All Debye temperature and band gap values for the 6 crystals that contain strontium below were calculated in VASP 6.6.1 at the r2SCAN level.

| crystal | structure | elastic Debye temperature (K) | band gap (eV) |
|---|---|---|---|
| SrCa2AsBr3 | P4/mmm | 265.7 | 1.72 |
| K5Sr2P3 | I4/mmm | 247.7 | 0.88 |
| Sr2InSbO6 | P4/mmm | 490.1 | 0.55 |
| SrCa3 | Cu3Au type | 184.8 | 0.00 |
| SrGa2 | P6/mmm | 304.3 | 0.00 |
| Sr3SbN | Pm-3m | 319.9 | 0.54 |

The band gap and the Debye temperature show no clear relation to each other in this table. Sr2InSbO6 and Sr3SbN nearly match in band gap, at 0.55 eV and 0.54 eV, but not in Debye temperature, where they give 490.1 K and 319.9 K.